Table of c-axis lattice thermal conductivity at 300 K and volume per atom for crystals that contain lithium

Listed are 9 crystals that contain lithium with their c-axis lattice thermal conductivity at 300 K and volume per atom, as calculated with PET-OMat-S in UPET 0.3.1.

| crystal | c-axis lattice thermal conductivity at 300 K (W/(m K)) | volume per atom (Å³) |
|---|---|---|
| LiZnSb (P6_3mc) | 1.85 | 20.7 |
| BaLiAs (P-6m2) | 2.79 | 27.6 |
| LiTaO3 (R3c) | 7.52 | 10.8 |
| NaLi2LaSb2 (P-3m1) | 1.99 | 24.8 |
| LiGaO2 (I4_1/amd) | 8.19 | 9.0 |
| LiAlO2 (P4_12_12) | 18.47 | 10.7 |
| LiCdPS4 (I-4) | 2.16 | 24.3 |
| Li2ZrN2 (P-3m1) | 5.84 | 10.2 |
| Li6SeS2 (I4/mmm) | 4.47 | 16.3 |

- A higher c-axis lattice thermal conductivity at 300 K tends to go with a smaller volume per atom.
- Although the c-axis lattice thermal conductivity at 300 K of BaLiAs is higher than that of LiZnSb (2.79 W/(m K) against 1.85 W/(m K)), its volume per atom is larger (27.6 Å³ against 20.7 Å³).
- The highest c-axis lattice thermal conductivity at 300 K, 18.47 W/(m K), belongs to LiAlO2, the lowest, 1.85 W/(m K), to LiZnSb.